For 8 crystals that contain phosphorus, the bulk modulus, Poisson's ratio, elastic constant C11 and formation energy were calculated with optB88-vdW in SIESTA and are given in the table. These results say nothing about whether all the crystals can be made, and some are purely hypothetical.

```json
[
  {"crystal": "CdPSe3 (R-3)", "bulk modulus (GPa)": 33, "Poisson's ratio": 0.2862, "C11 (GPa)": 79, "formation energy (eV/atom)": -0.306},
  {"crystal": "La2PN (P4/mmm)", "bulk modulus (GPa)": 84, "Poisson's ratio": 0.2327, "C11 (GPa)": 155, "formation energy (eV/atom)": -1.422},
  {"crystal": "In4Sb3P (P-43m)", "bulk modulus (GPa)": 42, "Poisson's ratio": 0.2936, "C11 (GPa)": 60, "formation energy (eV/atom)": -0.099},
  {"crystal": "B2PN (P-4m2)", "bulk modulus (GPa)": 215, "Poisson's ratio": 0.1343, "C11 (GPa)": 493, "formation energy (eV/atom)": -0.524},
  {"crystal": "CdPbPF (P4/nmm)", "bulk modulus (GPa)": 57, "Poisson's ratio": 0.3452, "C11 (GPa)": 110, "formation energy (eV/atom)": -0.955},
  {"crystal": "Y2PN (P4/mmm)", "bulk modulus (GPa)": 109, "Poisson's ratio": 0.1994, "C11 (GPa)": 214, "formation energy (eV/atom)": -1.667},
  {"crystal": "GaBAsP (R3m)", "bulk modulus (GPa)": 90, "Poisson's ratio": 0.1996, "C11 (GPa)": 183, "formation energy (eV/atom)": -0.137},
  {"crystal": "CaCdPF (P4/nmm)", "bulk modulus (GPa)": 63, "Poisson's ratio": 0.2981, "C11 (GPa)": 132, "formation energy (eV/atom)": -1.956}
]
```

The highest bulk modulus in the table belongs to B2PN (215 GPa), the lowest to CdPSe3 (33 GPa). As a rule, a higher elastic constant C11 goes with a higher bulk modulus, though not in every case. CdPSe3 and In4Sb3P do not fit. The elastic constant C11 is higher for CdPSe3 (79 GPa against 60 GPa), while the bulk modulus of CdPSe3 is lower (33 GPa against 42 GPa). The mean bulk modulus is 136 GPa among the 3 crystals that contain nitrogen and 57 GPa among the rest.